We calculate the volumes per atom of 18 crystals of two elements with CHGNet 0.3.0+D3(BJ), using the chgnet package, and collect the results below. The mean atomic mass does not come from the calculations. It follows directly from the formula.

| crystal | structure | volume per atom (Å³) | mean atomic mass (u) |
|---|---|---|---|
| SnC | P6_3mc | 16.1 | 65.36 |
| CO2 | C2/c | 7.9 | 14.67 |
| TiO2 | Pbcn | 10.3 | 26.62 |
| TiO2 | I4_1/amd | 11.5 | 26.62 |
| GeF4 | C2/c | 15.3 | 29.72 |
| InP | wurtzite | 25.1 | 72.90 |
| InSe | P-6m2 | 29.1 | 96.90 |
| SrSe | rock salt | 30.1 | 83.30 |
| Ga2O3 | R-3c | 9.9 | 37.49 |
| CF4 | C2/c | 13.1 | 17.60 |
| GaTe | P-6m2 | 29.7 | 98.66 |
| LiC | Immm | 11.7 | 9.48 |
| GeO2 | Pbcn | 9.4 | 34.88 |
| SiF4 | C2/c | 14.9 | 20.82 |
| BeSe | zinc blende | 16.6 | 43.99 |
| HfSe2 | CdI2 type | 23.9 | 112.14 |
| PtS2 | CdI2 type | 17.3 | 86.40 |
| ZrI4 | P-43m | 45.0 | 119.76 |

The volume per atom ranges from 7.9 Å³ for CO2 up to 45.0 Å³ for ZrI4. The volume per atom and the mean atomic mass mostly increase together across the table. Compare CF4 and GeO2. The volume per atom of CF4 is larger, 13.1 Å³ against 9.4 Å³, yet its mean atomic mass of 17.60 u is lower than the 34.88 u of GeO2. Replacing one element by the next in its group raises the volume per atom each time: CF4 13.1 Å³, SiF4 14.9 Å³, GeF4 15.3 Å³. Averaged over the 5 crystals that contain oxygen, the volume per atom is 9.8 Å³. The other crystals average 22.1 Å³.